## Calculated density and volume per atom for crystals of space group P-4m2 that contain carbon

For 9 crystals of space group P-4m2 that contain carbon, I give the density and volume per atom below. These are calculated values, obtained with PET-MAD-S 1.6 as implemented in UPET. The mean atomic mass needs no calculation. It is fixed by the formula.

```
crystal      density (g/cm³)  volume per atom (Å³)  mean atomic mass (u)
SiC3                   3.346                   8.0                    16
Si2GeC                 3.910                  14.9                    35
SiGe2C                 4.708                  16.3                    46
GeSnC2                 6.412                  13.9                    54
SiSn2C                 5.439                  21.2                    69
Ca3Hf3Si2C2            6.346                  19.3                    74
HfSnC2                 8.327                  16.0                    80
Ca3Hf3Ge2C2            7.026                  19.5                    82
La3Sc3Hg2C2            7.036                  23.1                    98
```

On the whole, the density follows the mean atomic mass: a higher mean atomic mass mostly comes with a higher density. SiSn2C and GeSnC2 do not fit the tendency. With 69 u against 54 u, SiSn2C has the higher mean atomic mass, while its density of 5.439 g/cm³ is lower than the 6.412 g/cm³ of GeSnC2.

The volume per atom explains the result. For SiSn2C it is 21.2 Å³, for GeSnC2 13.9 Å³, and this larger volume outweighs the heavier atoms of SiSn2C, making SiSn2C the less dense of the two. Of all entries, HfSnC2 shows the highest density, 8.327 g/cm³. At the other end is SiC3, with 3.346 g/cm³.